Crystals that contain niobium: calculated density, formation energy and mean nearest-neighbour distance

Calculations with VASP at the PW91 level supply the density, formation energy and mean nearest-neighbour distance of the 15 crystals that contain niobium assembled in the table. Only the mean atomic mass is independent of the calculations, being determined by the formula alone.

| crystal | density (g/cm³) | formation energy (eV/atom) | mean nearest-neighbour distance (Å) | mean atomic mass (u) |
|---|---|---|---|---|
| NbPt (NiAs type) | 12.28 | −0.143 | 2.70 | 143.99 |
| Nb3In (Pm-3n) | 8.65 | 0.023 | 2.74 | 98.38 |
| TiNbPb2O6 (P4/mmm) | 8.22 | −2.225 | 2.15 | 65.12 |
| TiNbW3N5 (P3m1) | 12.16 | −0.654 | 2.18 | 76.23 |
| MgNb2 (P6_3/mmc) | 6.32 | 0.323 | 2.77 | 70.04 |
| NbCrW3N5 (P3m1) | 12.55 | −0.385 | 2.16 | 76.65 |
| NbMo (CsCl type) | 9.24 | −0.114 | 2.80 | 94.43 |
| NbSi2 (P6_222) | 5.54 | −0.509 | 2.60 | 49.69 |
| Ta2NbN3 (P-6) | 11.76 | −1.176 | 2.09 | 82.80 |
| Sr2TiNbS6 (P4/mmm) | 3.75 | −1.441 | 2.58 | 50.84 |
| NbN (WC type) | 7.96 | −1.111 | 2.25 | 53.46 |
| Nb3Al (Pm-3n) | 7.24 | −0.189 | 2.67 | 76.43 |
| TaNbCN (P-6) | 10.32 | −0.695 | 2.12 | 74.97 |
| Ba3SrNb2O9 (P-3m1) | 5.71 | −3.026 | 2.18 | 55.29 |
| Nb2Hg (P6_3/mmc) | 11.27 | 0.258 | 2.80 | 128.80 |

The density spans the range from 3.75 g/cm³ for Sr2TiNbS6 to 12.55 g/cm³ for NbCrW3N5. In most of these crystals a higher mean atomic mass is matched by a higher density, although this holds as a tendency rather than a rule. One pair that goes against it is Nb3In and TiNbW3N5. Although Nb3In has the higher mean atomic mass, 98.38 u compared with 76.23 u, its density of 8.65 g/cm³ is lower than the 12.16 g/cm³ of TiNbW3N5. Although its atoms are heavier, Nb3In is the less dense of the two, because they take up more room, with a volume per atom of 18.9 Å³ against 10.4 Å³ for TiNbW3N5. Although the mean atomic masses of TiNbW3N5 (76.23 u) and Nb3Al (76.43 u) are almost equal, their densities differ markedly, at 12.16 g/cm³ and 7.24 g/cm³.

As is usual for PW91, the calculated volumes are likely to be slightly larger than measured values, and the densities correspondingly slightly too low. These calculations leave open whether each of the crystals can be made, and several of them have so far existed only on paper.